## Distance to the site's neighbours and change in volume per atom of point defects in crystals that contain gold

We calculated the distance to the site's neighbours and change in volume per atom of 13 point defects in crystals that contain gold with MACE-MPA-0, using MACE 0.3.16, and collected the results in the table.

```
crystal     crystal structure                      defect  mean distance to neighbours (Å)  change in volume (%)
Ti2CuAu                  P4mm                    6.25% Zr                            2.958                   1.3
AuSn4                    Ccce                    16.7% Ag                            2.936                   0.1
In2AuSn2                 C222  Ag-doped, cell of 30 atoms                            2.930                   0.1
CuAu7                   Fm-3m  Mn-doped, cell of 32 atoms                            2.929                   0.6
Au                        fcc  Hf-doped, cell of 27 atoms                            2.921                   0.3
Li2CdAu               Heusler                    12.5% Hg                            2.835                   1.2
Ni4CuAuSn2               R-3m                      25% Co                            2.835                   0.0
MnAu                CsCl type  Cu-doped, cell of 32 atoms                            2.782                  -0.5
Cu5Au2Pd               P4/mmm  Ag-doped, cell of 32 atoms                            2.723                  -0.1
NaAu2             cubic Laves  Zn-doped, cell of 24 atoms                            2.675                  -1.2
ScAuO2                   R-3m  Pb-doped, cell of 28 atoms                            2.431                   4.1
CsAuO                  I4/mmm                     8.33% F                            2.224                   0.4
Au2O3                    Fdd2                     8.33% N                            2.002                   0.7
```

Among these crystals, Zn-doped NaAu2 has the smallest change in volume per atom (-1.2 %) and Pb-doped ScAuO2 the largest (4.1 %). Compare the distance to the site's neighbours and change in volume per atom columns: no clear pattern links them. The 3 crystals that contain oxygen have a mean change in volume per atom of 1.7 %, the others one of 0.2 %.